Crystals of space group Cmmm: effective electron mass, effective hole mass and formation energy

The effective electron mass, effective hole mass and formation energy given here for 13 crystals of space group Cmmm are computed values. They come from PBE calculations carried out with VASP 6.6.1. The mean atomic mass in the table comes from the formula alone. No calculation was needed for it.

| crystal | electron mass (mₑ) | hole mass (mₑ) | formation energy (eV/atom) | mean atomic mass (u) |
|---|---|---|---|---|
| Pb3SeS2 | 0.16 | 0.1 | −0.54 | 127.45 |
| YAl3N4 | 0.36 | 0.5 | −1.11 | 28.23 |
| BiSbO4 | 0.37 | 0.7 | −1.27 | 65.79 |
| Li4BrCl3 | 0.45 | 0.9 | −1.78 | 26.75 |
| NbBiO4 | 0.57 | 0.4 | −2.01 | 60.98 |
| HfGe3O8 | 0.27 | 1.7 | −2.03 | 43.70 |
| SiGeO4 | 0.31 | 1.3 | −2.09 | 27.45 |
| Ti2Sn3O10 | 0.77 | 1.8 | −2.18 | 40.79 |
| TiGeO4 | 0.53 | 1.8 | −2.32 | 30.75 |
| TiSiO4 | 0.84 | 1.9 | −2.78 | 23.32 |
| LaNbO4 | 0.84 | 1.4 | −2.94 | 49.30 |
| YbNbO4 | 0.91 | 2.3 | −3.12 | 54.99 |
| SrCaTi2O6 | 0.59 | 1.2 | −3.14 | 31.94 |

Of all crystals listed, YbNbO4 has the largest effective electron mass (0.91 mₑ). Pb3SeS2 has the smallest effective electron mass (0.16 mₑ). There is an inverse tendency between effective electron mass and formation energy. Crystals with a larger effective electron mass mostly show a lower formation energy. The trend does not hold for BiSbO4 and HfGe3O8. BiSbO4 has a larger effective electron mass than HfGe3O8 (0.37 mₑ and 0.27 mₑ). Its formation energy of −1.27 eV/atom is still higher than the −2.03 eV/atom of HfGe3O8. Of the crystals listed, 3 contain niobium. These have a mean effective electron mass of 0.77 mₑ, compared with 0.47 mₑ for the remainder.